### Point defects in crystals that contain aluminium: substitution energy and change in volume per atom

This table holds calculated substitution energy and change in volume per atom for 12 point defects in crystals that contain aluminium. The calculations used MACE-MPA-0 as implemented in MACE 0.3.16.

\begin{tabular}{lrrrr}
\hline
crystal & crystal structure & defect & substitution energy (eV) & change in volume (\%) \\
\hline
AlPt3 & P4/mbm & Sn-doped, cell of 32 atoms & 1.560 & 1.3 \\
Al2Ru & I4/mmm & Au-doped, cell of 27 atoms & 1.981 & 1.6 \\
MgAlB4 & Immm & Hg-doped, cell of 24 atoms & 3.428 & 4.7 \\
TaAl3 & Cu3Au type & Au-doped, cell of 32 atoms & -1.192 & 0.2 \\
MgAl2Cu & Cmcm & Co-doped, cell of 32 atoms & -0.573 & -0.7 \\
AlPt2 & Pnma & Sn-doped, cell of 24 atoms & 1.725 & 2.1 \\
Al2GaIn2P5 & R3m & S-doped, cell of 30 atoms & -0.292 & 0.2 \\
Ti2NbAlRu4 & R-3m & Zn-doped, cell of 32 atoms & 1.440 & 0.1 \\
AlGaO3 & R32 & Zr-doped, cell of 40 atoms & 0.049 & 3.3 \\
Al3InN4 & P3m1 & Ti-doped, cell of 32 atoms & -3.574 & -1.5 \\
AlCuSe2 & I-42d & Te-doped, cell of 32 atoms & 0.744 & 1.6 \\
AlGaSbAs & Pmm2 & Zn-doped, cell of 32 atoms & 0.204 & 0.0 \\
\hline
\end{tabular}

- A higher substitution energy mostly goes with a larger change in volume per atom in this table.
- Compare Sn-doped AlPt3 and Zr-doped AlGaO3: substitution energy 1.560 eV against 0.049 eV, change in volume per atom 1.3 % against 3.3 %. Despite the higher substitution energy, Sn-doped AlPt3 has the smaller change in volume per atom.
- The largest change in volume per atom belongs to Hg-doped MgAlB4, at 4.7 %. The smallest change in volume per atom belongs to Ti-doped Al3InN4, at −1.5 %.